Crystals that contain oxygen: computed band gaps

For 20 crystals that contain oxygen, the band gaps were computed with optB88-vdW in VASP. The table shows them. The structures used here were relaxed beforehand with PBE. For completeness: the mean atomic mass is derived from the formula alone.

| crystal | structure | mean atomic mass (u) | band gap (eV) |
|---|---|---|---|
| Li4MnCo3O8 | R-3m | 24.22 | 0.000 |
| GaBO3 | R-3c | 25.71 | 3.857 |
| TiO2 | fluorite | 26.62 | 1.072 |
| TiFeO3 | R-3 | 30.34 | 0.000 |
| Cr2NiO3 | P-3m1 | 35.11 | 0.000 |
| SnSiO4 | I4_1md | 35.13 | 2.187 |
| TiNbMo2O10 | P4mm | 35.19 | 0.000 |
| NbAsO5 | Cc | 35.40 | 1.900 |
| BaCaV2O6 | P-6m2 | 37.53 | 0.000 |
| LiInO2 | I4_1/amd | 38.44 | 1.852 |
| Zr3GeO8 | I4/mmm | 39.52 | 0.000 |
| ScInO3 | R3c | 41.55 | 2.713 |
| Y2TaPO8 | Cm | 43.14 | 2.778 |
| Ba3Ti2SnO9 | P4/mmm | 51.36 | 1.759 |
| Ba2TiSnO6 | Pmm2 | 53.72 | 1.685 |
| In2O3 | R-3c | 55.53 | 0.961 |
| CrPbO3 | cubic perovskite | 61.44 | 0.000 |
| Ba2LaAg3O7 | Pmmm | 65.32 | 0.000 |
| CaLaBi2O6 | Fm-3m | 69.29 | 0.000 |
| HfSnPb2O6 | Pmm2 | 80.76 | 2.243 |

Cr2NiO3 and SnSiO4 show that a similar mean atomic mass need not mean a similar band gap: 35.11 u and 35.13 u, but 0.000 eV and 2.187 eV. For this set, the mean atomic mass and the band gap appear unrelated.